## Comparison of crystals of space group C2 by band gaps

The table lists band gaps for 11 crystals of space group C2, calculated with LDA in GPAW. All structures were relaxed with PBE+D3(BJ) before these calculations. The atomic mass column needs no calculation. Each value derives from the formula.

```
crystal,band gap (eV),mean atomic mass (u)
TiNbI8,0.0,115.60
ZrTa2PtSe8,0.0,106.66
ZnHg2Te3,0.2,141.56
TeSe11,0.3,83.02
AlPTe2S2,0.4,62.88
NbIBrO,0.6,78.93
ZnHg2Se3,0.6,117.25
ZnHg2S3,1.2,93.79
TeSeO6,1.9,37.82
AlGaCl6,3.5,38.68
LuYCl6,4.4,59.57
```

Replacing one element by the next one down its group lowers the band gap each time: ZnHg2S3 1.2 eV, ZnHg2Se3 0.6 eV, ZnHg2Te3 0.2 eV. Sorting by mean atomic mass roughly reverses the order by band gap: the higher the mean atomic mass, the smaller the band gap, on the whole.

Exceptions exist, among them ZnHg2S3 and AlPTe2S2. The mean atomic mass of ZnHg2S3 is higher (93.79 u versus 62.88 u), while its band gap is larger (1.2 eV versus 0.4 eV). Compare also ZnHg2Se3 with TeSe11: the higher mean atomic mass belongs to ZnHg2Se3 at 117.25 u, against 83.02 u for TeSe11, yet ZnHg2Se3 has the larger band gap, 0.6 eV against 0.3 eV.